The table below holds the defect formation energy and outward shift of the neighbours of 10 niobium vacancies. All values were calculated with PET-OMAD-S in UPET 0.3.1.

| crystal | crystal structure | defect | defect formation energy (eV) | mean outward shift of neighbours (Å) |
|---|---|---|---|---|
| ScNbH2 | Pmmm | Nb vacancy, cell of 31 atoms | 2.071 | -0.12 |
| Nb | bcc | Nb vacancy, cell of 31 atoms | 2.561 | -0.08 |
| NbS2 | – | Nb vacancy, sheet, cell of 35 atoms | 1.518 | -0.07 |
| Nb5W2 | I4/mmm | Nb vacancy (site 1 of 3), cell of 34 atoms | 2.752 | -0.06 |
| NbTe2 | C2/m | Nb vacancy (site 1 of 2), cell of 26 atoms | 2.610 | -0.05 |
| Ti4Nb3Al9 | P4/mmm | Nb vacancy (site 2 of 2), cell of 31 atoms | 1.726 | -0.03 |
| NbW2 | I4/mmm | Nb vacancy, −1.6% biaxial strain in the (001) plane, cell of 26 atoms | 4.159 | -0.02 |
| NbSi2 | I4/mmm | Nb vacancy, cell of 26 atoms | 2.635 | 0.02 |
| Ti3NbC2 | Imm2 | Nb vacancy, cell of 23 atoms | 4.430 | 0.06 |
| Zr3NbC4 | R-3m | Nb vacancy, cell of 31 atoms | 7.917 | 0.07 |

In the table, the highest defect formation energy belongs to the Nb vacancy in Zr3NbC4 (7.917 eV) and the lowest defect formation energy to the Nb vacancy in NbS2 (1.518 eV). The defect formation energy and the outward shift of the neighbours tend to increase together across the table. An exception is the Nb vacancy in ScNbH2: its defect formation energy is higher than that of the Nb vacancy in NbS2 (2.071 eV against 1.518 eV), yet its outward shift of the neighbours is smaller (-0.12 Å against -0.07 Å). A further exception is the Nb vacancy in Nb. Its defect formation energy of 2.561 eV is higher than that of the Nb vacancy in Ti4Nb3Al9 (1.726 eV), yet its outward shift of the neighbours of -0.08 Å is smaller than the -0.03 Å of the Nb vacancy in Ti4Nb3Al9.

The defects are neutral, and their energies refer to atoms exchanged with the pure elements.